# Crystals of three elements: density, formation energy and mean nearest-neighbour distance

Here we compare 10 crystals of three elements. For each one the table gives the density, formation energy and mean nearest-neighbour distance. The values come from PBEsol calculations in VASP.

| crystal | density (g/cm³) | formation energy (eV/atom) | mean nearest-neighbour distance (Å) |
|---|---|---|---|
| Nb4AsP3 (C2) | 7.03 | -1.008 | 2.525 |
| Ge3SnSe8 (C2) | 4.82 | -0.231 | 2.388 |
| AlMo3C2 (P6_3/mmc) | 7.67 | -0.104 | 2.217 |
| Si3GeC2 (P6_3mc) | 3.88 | 0.177 | 1.971 |
| ZrPb2O (Cmmm) | 8.97 | -0.511 | 2.600 |
| Mg3ZnO4 (P-43m) | 3.53 | -2.384 | 1.974 |
| InNiSn2 (P-6m2) | 7.76 | -0.092 | 2.660 |
| Mg2BiCl (R3m) | 4.62 | -0.578 | 2.648 |
| Na2CuO2 (I4/mmm) | 3.39 | -1.070 | 1.987 |
| LuWAs3 (R-3c) | 9.36 | -0.191 | 2.560 |

As a rule, a larger mean nearest-neighbour distance comes with a higher density. The rule is a tendency, not a law. AlMo3C2 has a mean nearest-neighbour distance of 2.217 Å and a density of 7.67 g/cm³. Mg2BiCl has a larger mean nearest-neighbour distance, 2.648 Å. Its density, 4.62 g/cm³, is nonetheless lower. This pair goes against the trend. InNiSn2 and LuWAs3 also break the trend. InNiSn2 has the larger mean nearest-neighbour distance, 2.660 Å against 2.560 Å. Yet its density is lower than that of LuWAs3, 7.76 g/cm³ against 9.36 g/cm³. The density ranges from 3.39 g/cm³ for Na2CuO2 to 9.36 g/cm³ for LuWAs3. Compare InNiSn2 with Mg2BiCl. The mean nearest-neighbour distance is almost equal (2.660 Å and 2.648 Å). The density is not (7.76 g/cm³ and 4.62 g/cm³).